Computed work function, mean nearest-neighbour distance and band gap for films that contain scandium

The table lists 16 films that contain scandium with their work function, mean nearest-neighbour distance and band gap. All values were calculated with r2SCAN in VASP 6.6.1.

```
crystal          crystal structure    film  work function (eV)  mean nearest-neighbour distance (Å)  band gap (eV)
ScCu2IN2(11-20)              P-6m2   4.8 Å                 4.8                                2.055          0.000
ScInAu2(110)               Heusler   4.7 Å                 4.2                                2.831          0.000
Sc2CO(10-10)                  R-3m   5.6 Å                 3.8                                2.092          0.000
Sc3CoC4(100)                  Immm   6.8 Å                 3.7                                1.821          0.000
Sc2AlSi2(100)               P4/mbm  13.1 Å                 3.6                                2.552          0.000
MgSc2Ga2(100)               P4/mbm  10.8 Å                 3.6                                2.733          0.000
Mg2Sc(10-10)              P6_3/mmc   5.5 Å                 3.5                                3.114          0.000
LiSc2Pt(110)               Heusler   4.6 Å                 3.5                                2.693          0.000
Sc5InN6(100)                  C2/m   4.8 Å                 3.4                                2.208          0.000
ScBC(11-20)               P6_3/mmc   4.4 Å                 3.3                                1.880          0.000
Sc2InNi2(100)               P4/mbm   3.5 Å                 3.2                                2.482          0.000
YScInN3(100)                  C2/m   4.9 Å                 3.1                                2.262          0.000
LaScGe(100)                 I4/mmm   8.6 Å                 3.1                                2.931          0.000
ScS(110)                 rock salt   3.6 Å                 3.0                                2.454          0.000
YScN2(100)                  P4/nmm   5.0 Å                 3.0                                2.185          0.000
ScTi2N3(010)                  Immm   6.4 Å                 2.5                                2.097          0.000
```

Here the work function and the mean nearest-neighbour distance seem unrelated. Neither tracks the other in a clear way.